For 10 films with (111) faces, the surface energy and mean nearest-neighbour distance were calculated with MACE-MPA-0, using MACE, and are given below.

```
crystal,crystal structure,film,surface energy (J/m²),mean nearest-neighbour distance (Å)
Te(111),Pm-3m,10.9 Å,0.263,3.095
AuBi2(111),fluorite,12.3 Å,0.310,3.032
PdTe2(111),Pa-3,7.6 Å,0.425,2.681
Mg3Cd(111),Cu3Au type,7.6 Å,0.528,3.141
Al3Ni(111),Cu3Au type,6.7 Å,0.708,2.609
NiSi2(111),fluorite,6.2 Å,1.111,2.320
TiPd3(111),Cu3Au type,4.5 Å,1.396,2.537
ZnPt3(111),Cu3Au type,6.7 Å,1.427,2.739
GaNi3(111),Cu3Au type,6.1 Å,1.726,2.511
Co(111),fcc,6.0 Å,2.261,2.460
```

The largest mean nearest-neighbour distance in the table, 3.141 Å, was found for Mg3Cd(111). The smallest, 2.320 Å, was found for NiSi2(111). Crystals with a larger mean nearest-neighbour distance mostly had a lower surface energy. The tendency did not hold for Mg3Cd(111) and AuBi2(111). Mg3Cd(111) had a mean nearest-neighbour distance of 3.141 Å and a surface energy of 0.528 J/m², while AuBi2(111) had 3.032 Å and 0.310 J/m², so the larger mean nearest-neighbour distance came with the higher surface energy. Another exception concerned ZnPt3(111) and Al3Ni(111). Although ZnPt3(111) had the larger mean nearest-neighbour distance, at 2.739 Å against 2.609 Å, its surface energy was higher, at 1.427 J/m² against 0.708 J/m² for Al3Ni(111).